Maximum atomic spin moment and density of crystals that contain vanadium

We begin with a table of 12 crystals that contain vanadium and their maximum atomic spin moment and density. The values come from calculations with PBE, carried out in VASP. The mean atomic mass follows from the formula alone, so it is not among the calculated results. Whether all of these crystals can be made is a question that calculations of this kind leave open, and some of them exist only on paper.

```
crystal             mean atomic mass (u)  max. spin moment of an atom (μB)  density (g/cm³)
VWGe4 (F222)                       87.55                             0.550              9.5
VFeCoGe (F-43m)                    59.59                             1.053              8.3
TaVS5 (Amm2)                       56.03                             1.050              3.9
V4Ni4Si3Sn (P-43m)                 53.46                             1.207              6.1
HfVO4 (P-42_1m)                    48.90                             1.027              7.2
RbVCuN2 (P-4m2)                    45.59                             0.968              4.6
VN (zinc blende)                   32.47                             0.774              4.9
TiNbVO6 (Cm)                       31.97                             1.632              4.5
NaVO2 (C2/m)                       26.48                             1.610              4.2
Ca3VPO7 (I4mm)                     26.18                             1.389              3.8
LiV2O4 (spinel)                    24.69                             1.318              4.1
Li5VP2O9 (I4/mcm)                  17.15                             1.840              2.8
```

The maximum atomic spin moment and the mean atomic mass tend to move in opposite directions: where the maximum atomic spin moment is larger, the mean atomic mass is mostly lower. An exception is VFeCoGe. Its maximum atomic spin moment (1.053 μB) is larger than that of VN (0.774 μB), while its mean atomic mass (59.59 u) is higher than that of VN (32.47 u). Likewise, TiNbVO6 has a larger maximum atomic spin moment than LiV2O4 (1.632 μB and 1.318 μB), and still its mean atomic mass is higher, at 31.97 u for TiNbVO6 and 24.69 u for LiV2O4. The maximum atomic spin moment ranges from 0.550 μB for VWGe4 to 1.840 μB for Li5VP2O9.